Using CP2K and PBE, I worked out the gap between filled and empty levels, defect formation energy and maximum atomic spin moment of 8 point defects in crystals that contain lithium. The results are gathered in the table.

```
crystal      crystal structure                                     defect  gap between filled and empty levels (eV)  defect formation energy (eV)  max. spin moment of an atom (μB)
NaLiTa2O6                   R3               Li vacancy, cell of 39 atoms                                      0.00                         4.600                             0.091
LiNbO3                     R3c               Li vacancy, cell of 39 atoms                                      0.00                         5.114                             0.115
LiTaO3                     R-3               Li vacancy, cell of 39 atoms                                      0.00                         5.427                             0.075
LiAuS                     Fddd         S-on-Au antisite, cell of 24 atoms                                      0.02                         1.200                             0.354
LiP5                    Pna2_1  P vacancy (site 1 of 5), cell of 23 atoms                                      0.08                         1.251                             0.564
Li2NbBiO6                   R3          Bi interstitial, cell of 41 atoms                                      0.19                        -2.454                             0.201
LiFePHO5                   P-1  O vacancy (site 1 of 5), cell of 35 atoms                                      0.28                         3.959                             4.270
Na4Li2MnCl8             I4/mmm        Na-on-Li antisite, cell of 30 atoms                                      2.67                        -0.123                             4.826
```

The maximum atomic spin moment and the gap between filled and empty levels largely move in step: the larger the one, the larger the other, as a rule. The tendency does not hold for the S-on-Au antisite in LiAuS compared with the Bi interstitial in Li2NbBiO6. Although the maximum atomic spin moment of the S-on-Au antisite in LiAuS is larger (0.354 μB against 0.201 μB), its gap between filled and empty levels, 0.02 eV, is smaller than the 0.19 eV of the Bi interstitial in Li2NbBiO6. Averaging the gap between filled and empty levels gives 0.09 eV for the 5 crystals that contain oxygen and 0.92 eV for all the others.

I treat the defects as neutral and quote their energies for atoms exchanged with the pure elements.